# On the density of states near the Fermi level, mean nearest-neighbour distance and density of crystals that contain nitrogen

Calculations with revPBE in SIESTA gave the density of states near the Fermi level, mean nearest-neighbour distance and density listed here for 9 crystals that contain nitrogen. The mean atomic mass needed no calculation beyond the formula.

```
crystal            DOS within 0.2 eV of the Fermi level (states/eV per atom)  mean nearest-neighbour distance (Å)  density (g/cm³)  mean atomic mass (u)
Ta2WN3 (P-62m)                                                         0.505                               2.0746            14.11                    98
Sc2TiAgN4 (P-6m2)                                                      0.197                               2.0800             4.64                    38
Ti5C2N3 (C2/m)                                                         0.357                               2.1320             5.09                    31
W4MoN5 (Cm)                                                            0.543                               2.1831            14.33                    90
W4MoN5 (P-6m2)                                                         0.586                               2.1957            14.34                    90
TaNbN2 (Pmm2)                                                          0.055                               2.2353            11.32                    75
NbN (WC type)                                                          0.112                               2.2458             8.01                    53
Sc3HfN4 (Pm-3m)                                                        0.150                               2.2672             6.58                    46
HfN (rock salt)                                                        0.314                               2.2858            13.38                    96
```

W4MoN5 (P-6m2) had the highest density, 14.34 g/cm³, and Sc2TiAgN4 the lowest, 4.64 g/cm³. Crystals with a higher density mostly had a higher mean atomic mass as well. W4MoN5 (P-6m2) and Ta2WN3 went against this. W4MoN5 (P-6m2) had the higher density, 14.34 g/cm³ against 14.11 g/cm³, but its mean atomic mass, 90 u, was lower than the 98 u of Ta2WN3. The relation used was density = 1.6605 × (mean atomic mass in u) / (volume per atom in Å³), giving g/cm³. For the crystals that contain tungsten, 3 in all, the mean density came to 14.26 g/cm³. The others averaged 8.17 g/cm³.